The table lists the volume per atom, density of states near the Fermi level and density of 15 crystals that contain boron, calculated with r2SCAN in the unnamed code.

| crystal | structure | volume per atom (Å³) | DOS within 0.2 eV of the Fermi level (states/eV per atom) | density (g/cm³) |
|---|---|---|---|---|
| B4PN3 | P3m1 | 7.218 | 0.04 | 3.3 |
| Ga2BC2 | I4/mmm | 10.906 | 0.15 | 5.3 |
| Ru2B3 | P6_3/mmc | 9.352 | 0.19 | 8.3 |
| Al2NiB6 | R-3m | 8.238 | 0.26 | 4.0 |
| BAs | NiAs type | 12.448 | 0.29 | 5.7 |
| LaBC | I4mm | 19.023 | 0.41 | 4.7 |
| In2BSb3 | P-3m1 | 24.183 | 0.41 | 6.9 |
| YCr2B6 | Immm | 9.088 | 0.41 | 5.2 |
| LaCr2B6 | Immm | 9.538 | 0.42 | 6.0 |
| Al2RuB6 | R-3m | 8.486 | 0.43 | 4.8 |
| Ta4BC | I422 | 13.223 | 0.44 | 15.6 |
| LuOs3B2 | P6/mmm | 13.103 | 0.50 | 16.2 |
| Re3B | Cmcm | 12.316 | 0.53 | 19.2 |
| LaRh3B | Pm-3m | 15.441 | 0.70 | 9.9 |
| Hf3B2 | P4/mbm | 14.537 | 0.88 | 12.7 |

Looking at the density of states near the Fermi level column, the highest value belongs to Hf3B2 (0.88 states/eV per atom) and the lowest to B4PN3 (0.04 states/eV per atom). On the whole, the density of states near the Fermi level is higher where the density is higher.

Compare Ru2B3 with Al2RuB6. The density of Ru2B3 is higher (8.3 g/cm³ against 4.8 g/cm³), while its density of states near the Fermi level is lower (0.19 states/eV per atom against 0.43 states/eV per atom). A second exception involves Ga2BC2 and LaBC. Ga2BC2 has the higher density (5.3 g/cm³ against 4.7 g/cm³), yet its density of states near the Fermi level of 0.15 states/eV per atom is lower than the 0.41 states/eV per atom found for LaBC.